### Crystals that contain iron: transverse speed of sound and volume per atom

None of the values below were measured. The transverse speed of sound and volume per atom of these 7 crystals that contain iron were calculated with PET-OMat-S in UPET.

```
crystal,structure,transverse speed of sound (km/s),volume per atom (Å³)
NaMnFeO4,Imma,3.34,11.601
FeCo2Pd,Pmmm,2.34,12.334
Fe2Ni,antifluorite,0.53,13.508
MnAl4FeMo6,I4mm,3.21,14.679
MnFe2Pd7Pt2,Pmm2,2.32,14.835
Zr2FeRuSe2,R3m,3.05,17.822
CeDyFe2Si2,P4mm,2.51,17.825
```

Looking at transverse speed of sound alone, NaMnFeO4 leads with 3.34 km/s, and Fe2Ni trails with 0.53 km/s. In this table, transverse speed of sound and volume per atom show no clear relation to each other. In transverse speed of sound, FeCo2Pd and MnFe2Pd7Pt2 hardly differ (2.34 km/s and 2.32 km/s), yet the volume per atom of FeCo2Pd is 12.334 Å³ while that of MnFe2Pd7Pt2 is 14.835 Å³. The 3 crystals that contain manganese have a mean transverse speed of sound of 2.96 km/s, the others one of 2.11 km/s.